Calculations with r2SCAN+D3(BJ) in VASP were carried out for 13 films that contain magnesium, and the resulting ionisation energy and minimum direct gap are collected in the table. The crystal structures had been relaxed beforehand with PBEsol, a different method from the one used here.

| crystal | crystal structure | film | ionisation energy (eV) | minimum direct gap (eV) |
|---|---|---|---|---|
| MgSiO3(100) | C2/m | 20.7 Å | 6.8 | 4.024 |
| MgSe(10-10) | wurtzite | 18.3 Å | 6.5 | 3.201 |
| Mg2Si2SO5(100) | – | 12 Å, S at the surface | 6.1 | 3.076 |
| MgZnO2(100) | Pmn2_1 | 9.8 Å | 5.9 | 2.663 |
| MgO(10-10) | wurtzite | 14.3 Å | 5.7 | 3.654 |
| MgS(110) | rock salt | 11.0 Å | 5.3 | 2.340 |
| MgSnN2(11-20) | R3m | 5.1 Å | 5.1 | 0.446 |
| Mg3Te2S(11-20) | P-3m1 | 10.0 Å | 4.9 | 1.020 |
| Mg2ZnCdO4(001) | – | 12 Å, Cd at the surface | 4.4 | 0.925 |
| Mg2Si2SeO5(100) | – | 12 Å, Se at the surface | 4.2 | 1.238 |
| YbMg2Sb2(0001) | P-3m1 | 7.4 Å | 4.0 | 2.156 |
| Li2MgPb(0001) | P6_3/mmc | 4.3 Å | 2.8 | 0.561 |
| CaMgSi(001) | Pnma | 16.5 Å | 2.6 | 0.443 |

On the whole, minimum direct gap increases along with ionisation energy: where the ionisation energy is higher, the minimum direct gap is usually larger too. Exceptions exist, such as MgSnN2(11-20) compared with YbMg2Sb2(0001). The ionisation energy of MgSnN2(11-20) (5.1 eV) is higher than that of YbMg2Sb2(0001) (4.0 eV), but its minimum direct gap (0.446 eV) is smaller than 2.156 eV. Averaged over the 6 crystals that contain oxygen, the minimum direct gap comes to 2.597 eV, while the other crystals give a mean of 1.452 eV. The largest minimum direct gap in the table is found for MgSiO3(100) (4.024 eV), and the smallest minimum direct gap for CaMgSi(001) (0.443 eV).